**Crystals of space group P4/mmm that contain fluorine compared by density and mean nearest-neighbour distance**

The table lists the density and mean nearest-neighbour distance of 13 crystals of space group P4/mmm that contain fluorine, calculated with SevenNet-0 in SevenNet 0.13.0. No calculation is needed for the mean atomic mass: the formula gives it.

| crystal | density (g/cm³) | mean nearest-neighbour distance (Å) | mean atomic mass (u) |
|---|---|---|---|
| Rb2ClF | 2.988 | 3.1442 | 56 |
| Cs2SnPbF6 | 5.127 | 2.6076 | 71 |
| Rb2SnPbF6 | 4.554 | 2.5804 | 61 |
| Tl2SnPbF6 | 6.458 | 2.5478 | 85 |
| KLiF2 | 2.253 | 2.4743 | 21 |
| RbCoF3 | 4.622 | 2.2561 | 40 |
| RbNaMg2F6 | 3.404 | 2.1836 | 27 |
| ScHF2 | 2.050 | 2.0351 | 21 |
| TlH2F | 5.436 | 2.0252 | 56 |
| AlTlF4 | 5.750 | 2.0118 | 51 |
| ScH2F | 1.733 | 1.9887 | 16 |
| TaO2F | 6.195 | 1.9724 | 58 |
| GaH2F | 3.291 | 1.7693 | 23 |

Where the density is higher, the mean atomic mass tends to be higher too. The trend fails for AlTlF4 against Rb2SnPbF6. With the higher density (5.750 g/cm³ against 4.554 g/cm³), AlTlF4 has the lower mean atomic mass (51 u against 61 u).

Heavier atoms, yet lower density: the atoms of Rb2SnPbF6 take up more room than those of AlTlF4 (22.274 Å³ against 14.794 Å³). The 3 crystals that contain thallium average 5.881 g/cm³ in density, the others 3.622 g/cm³.